The table below lists the formation energy and band gap of 10 crystals that contain gallium, calculated with PBE in Quantum ESPRESSO.

```
crystal      structure  formation energy (eV/atom)  band gap (eV)
GaInBiP           Pmm2                     -0.0506            0.0
Al2GaBAs4           Pm                     -0.1976            0.4
Al4GaN5            R3m                     -1.1789            3.0
Al2Ga3InSb6         Cm                     -0.1501            0.0
AlGaInSb3         P3m1                     -0.1239            0.0
Al5Ga3N8            Cm                     -1.0339            3.1
AlGaBi2O6          R-3                     -1.6979            2.6
BaAlGaTe4         I222                     -0.8411            0.9
Ga2In2SbP3         R3m                     -0.2242            0.0
Al2GaInN4         Ama2                     -0.7479            1.9
```

Crystals with a larger band gap mostly have a lower formation energy. This does not hold for Al5Ga3N8 and AlGaBi2O6. Although Al5Ga3N8 has a larger band gap, 3.1 eV against 2.6 eV, its formation energy of -1.0339 eV/atom is higher than the -1.6979 eV/atom of AlGaBi2O6. On average, the formation energy is -0.2593 eV/atom for the 5 crystals that contain indium and -0.9899 eV/atom for the remaining ones.

With PBE, the calculated band gaps tend to come out smaller than the measured values.